Collected below are 10 single layers and their mean nearest-neighbour distance and effective electron mass, each value the result of an LDA calculation in GPAW 26.7.0.

| crystal | mean nearest-neighbour distance (Å) | electron mass (mₑ) |
|---|---|---|
| ZrHfBr2N2 | 2.3476 | 0.619 |
| Cd2SeS | 2.6336 | 0.509 |
| BiSbS3 | 2.7030 | 0.143 |
| BiSbSe3 | 2.8223 | 0.104 |
| GeBi2Te3S | 2.8848 | 0.091 |
| Bi2TeSeS | 2.8995 | 0.095 |
| Bi2TeSe2 | 2.9030 | 0.089 |
| ScSnSbTe4 | 2.9395 | 0.157 |
| SnSb2Te4 | 3.0075 | 0.094 |
| BiSbTe3 | 3.0107 | 0.088 |

As a rule, the mean nearest-neighbour distance falls as the effective electron mass rises in this table. ScSnSbTe4 and GeBi2Te3S go against this tendency. ScSnSbTe4 has the larger effective electron mass (0.157 mₑ against 0.091 mₑ), yet its mean nearest-neighbour distance is larger than that of GeBi2Te3S: 2.9395 Å compared with 2.8848 Å. ZrHfBr2N2 tops the list for effective electron mass with 0.619 mₑ, while BiSbTe3 comes last with 0.088 mₑ.